The table lists defect formation energy, maximum shift of a host atom and maximum gap near the Fermi level for 10 oxygen interstitials, calculated with r2SCAN+rVV10 in the unnamed code.

| crystal | crystal structure | defect | defect formation energy (eV) | max. shift of a host atom (Å) | max. gap near the Fermi level (eV) |
|---|---|---|---|---|---|
| MgO | rock salt | O interstitial, cell of 55 atoms | 8.8 | 0.693 | 5.1 |
| BN | R3m | O interstitial, cell of 51 atoms | 1.7 | 0.235 | 3.8 |
| HfTiPb2O6 | P4mm | O interstitial, cell of 31 atoms | 1.2 | 0.741 | 3.1 |
| B6PN5 | P31m | O interstitial, cell of 37 atoms | 3.5 | 0.601 | 2.7 |
| BaS2 | C2/c | O interstitial, cell of 25 atoms | −1.2 | 0.345 | 1.7 |
| MgZn3Cd2O6 | Cm | O interstitial, cell of 37 atoms | 0.7 | 0.814 | 1.1 |
| GaIn3Se4 | P3m1 | O interstitial, cell of 33 atoms | −0.6 | 0.414 | 1.0 |
| GeSb2S4 | R3m | O interstitial, cell of 29 atoms | −1.5 | 1.172 | 0.6 |
| AlIn3N4 | P-43m | O interstitial, cell of 33 atoms | 0.5 | 0.818 | 0.6 |
| Si6Ge3Sn | Imm2 | O interstitial, cell of 31 atoms | −3.1 | 0.421 | 0.3 |

Defect formation energy and maximum gap near the Fermi level tend to move together here. Crystals with a higher defect formation energy mostly show a larger maximum gap near the Fermi level. The O interstitial in AlIn3N4 and the O interstitial in BaS2 do not follow this tendency. The O interstitial in AlIn3N4 has the higher defect formation energy (0.5 eV against −1.2 eV), but its maximum gap near the Fermi level is smaller (0.6 eV against 1.7 eV). Of all entries, the O interstitial in MgO shows the largest maximum gap near the Fermi level (5.1 eV) and the O interstitial in Si6Ge3Sn the smallest (0.3 eV). Separating the 3 crystals that contain oxygen from the others gives mean maximum gaps near the Fermi level of 3.1 eV and 1.5 eV, respectively. All defects considered are neutral. Their energies are given for atoms exchanged with the pure elements.